## Maximum zone-centre phonon frequency without LO shift, elastic constant C44 and volume per atom across crystals that contain nickel

We calculate the maximum zone-centre phonon frequency without LO shift, elastic constant C44 and volume per atom of 16 crystals that contain nickel with SevenNet-l3i5, using SevenNet 0.13.0, and collect the results in the table below.

| crystal | max. phonon at Γ, no LO shift (cm⁻¹) | C44 (GPa) | volume per atom (Å³) |
|---|---|---|---|
| Ni7Ru (Im-3m) | 270 | 144.24 | 11.18 |
| CoNiPtRu3 (P4mm) | 253 | 102.65 | 13.37 |
| MnNiP2 (P-3m1) | 285 | 99.24 | 12.53 |
| Ti3Ni5 (Im-3m) | 296 | 80.39 | 12.47 |
| Ni5GeAs (P4/mmm) | 276 | 76.28 | 12.28 |
| Co2Ni2Pt (R3m) | 373 | 66.61 | 12.07 |
| TiNiSi2 (P4/mmm) | 343 | 64.60 | 12.87 |
| Co3NiSi3Ge (R3) | 393 | 57.47 | 11.39 |
| CoNiRu2Si8 (R3m) | 416 | 50.58 | 13.93 |
| Al3NiPt (P3m1) | 357 | 42.91 | 15.03 |
| Ni2Pt2SiGe (P3m1) | 354 | 35.64 | 14.29 |
| Al2NiRu (P4/mmm) | 318 | 32.23 | 13.06 |
| Cr3NiBi4 (P-3m1) | 182 | 30.94 | 22.98 |
| NiPdGe (P6_3/mmc) | 255 | 30.10 | 13.63 |
| ThNiSn (half-Heusler) | 134 | 21.79 | 23.64 |
| VNiAs (half-Heusler) | 212 | 17.37 | 14.98 |

The elastic constant C44 mostly decreases as the volume per atom increases: a larger volume per atom usually comes with a lower elastic constant C44. Compared with Co3NiSi3Ge, CoNiPtRu3 has a larger volume per atom (13.37 Å³ against 11.39 Å³) but a higher elastic constant C44 (102.65 GPa against 57.47 GPa), contrary to the trend. For the 4 crystals that contain ruthenium, we find a mean elastic constant C44 of 82.42 GPa. The remaining crystals average 51.95 GPa. With 144.24 GPa, Ni7Ru tops the table in elastic constant C44, and VNiAs comes last with 17.37 GPa. These calculations do not establish that every crystal listed can be synthesised. Some are known only as theoretical structures.